**A table of outward shift of the neighbours and defect formation energy for point defects in crystals that contain barium**

Below are calculated values of the outward shift of the neighbours and defect formation energy for 11 point defects in crystals that contain barium, obtained with SevenNet-l3i5+D3(BJ) in SevenNet.

| crystal | crystal structure | defect | mean outward shift of neighbours (Å) | defect formation energy (eV) |
|---|---|---|---|---|
| Ba2TaAlO6 | P4/mmm | Ta vacancy, cell of 39 atoms | 0.21 | 14.470 |
| BaSrTi2O6 | R3m | Ti vacancy (site 1 of 2), cell of 29 atoms | 0.17 | 14.235 |
| BaSrF4 | R-3m | Sr vacancy, cell of 23 atoms | 0.32 | 13.397 |
| Ba4Ti2PtO10 | Cmce | Ti vacancy, cell of 33 atoms | 0.16 | 12.564 |
| BaClF | P4/nmm | F vacancy, cell of 23 atoms | 0.10 | 5.442 |
| BaCuB2O5 | C2 | O vacancy (site 1 of 3), cell of 26 atoms | -0.26 | 5.067 |
| BaSrPI | R3m | Ba vacancy, cell of 27 atoms | 0.19 | 3.606 |
| BaPbF6 | R-3m | F vacancy, +1.6% biaxial strain in the (0001) plane, cell of 23 atoms | -0.03 | 2.507 |
| BaIF | P4/nmm | I vacancy, cell of 23 atoms | -0.02 | 2.396 |
| BaPt2S3 | P4_12_12 | Pt vacancy, cell of 23 atoms | 0.04 | 1.537 |
| BaF2 | fluorite | F vacancy, cell of 23 atoms | 0.06 | -0.314 |

The largest outward shift of the neighbours in the table belongs to the Sr vacancy in BaSrF4, at 0.32 Å, while the O vacancy in BaCuB2O5 has the smallest, at -0.26 Å. As a rule, though not in every case, the crystals with a larger outward shift of the neighbours are also those with a higher defect formation energy. The F vacancy in BaF2 and the O vacancy in BaCuB2O5 run against this tendency. Although the outward shift of the neighbours of the F vacancy in BaF2 is larger, 0.06 Å as against -0.26 Å, its defect formation energy (-0.314 eV) is lower than that of the O vacancy in BaCuB2O5 (5.067 eV). The mean outward shift of the neighbours is 0.23 Å among the 3 crystals that contain strontium and 0.03 Å among those that do not. All defects are taken as neutral, with energies referred to atoms exchanged with the pure elements.